### Calculated band gaps of crystals that contain lithium

Listed below are the band gaps of 7 crystals that contain lithium, as calculated with PBE0@PBE in GPAW 26.7.0. These calculations start from structures that had already been relaxed with r2SCAN. Of the listed quantities, only the mean atomic mass is not a calculated result, since the formula fixes it.

```json
[
  {"crystal": "Li8ICl7", "structure": "Fm-3m", "band gap (eV)": 6.87, "mean atomic mass (u)": 26.91},
  {"crystal": "LiNbO3", "structure": "R-3c", "band gap (eV)": 5.19, "mean atomic mass (u)": 29.57},
  {"crystal": "Li4Se3S", "structure": "P3m1", "band gap (eV)": 1.84, "mean atomic mass (u)": 37.09},
  {"crystal": "Li2ICl", "structure": "P4/mmm", "band gap (eV)": 6.26, "mean atomic mass (u)": 44.06},
  {"crystal": "LiTaO3", "structure": "R-3c", "band gap (eV)": 5.81, "mean atomic mass (u)": 47.18},
  {"crystal": "Cs2LiLaF6", "structure": "Fm-3m", "band gap (eV)": 10.01, "mean atomic mass (u)": 52.57},
  {"crystal": "Li8I7Cl", "structure": "Fm-3m", "band gap (eV)": 5.39, "mean atomic mass (u)": 61.20}
]
```

No clear connection between band gap and mean atomic mass can be seen in these data. The largest band gap in the table belongs to Cs2LiLaF6, at 10.01 eV, and the smallest to Li4Se3S, at 1.84 eV.